**Volume per atom and elastic constant C12 of crystals that contain lead**

The table lists the volume per atom and elastic constant C12 of 13 crystals that contain lead, calculated with PET-OMat-S in UPET 0.3.1.

```
crystal	structure	volume per atom (Å³)	C12 (GPa)
ZrFe2PbO6	R3	12.49	123
Si5PbN8	R-3m	9.62	105
GdInPb	P6_3/mmc	28.46	71
PtPb	NiAs type	23.25	70
PtRhPb4	I422	23.74	70
Fe2Co4GePb	P4/mmm	12.90	64
ZnPb2Te2Se	P-3m1	29.58	47
Pb4TeSe2S	P4/mmm	30.75	45
Ca2Sn2Pb3Sb	P-4m2	29.23	34
Ge3Pb	P3m1	28.62	30
SnPb	zinc blende	40.21	26
Pb2TeSe	R-3m	32.62	26
KPb2	cubic Laves	36.74	20
```

A higher elastic constant C12 usually goes with a smaller volume per atom in this set. The trend fails for GdInPb against Fe2Co4GePb: GdInPb leads in elastic constant C12 (71 GPa against 64 GPa), but its volume per atom is larger (28.46 Å³ against 12.90 Å³).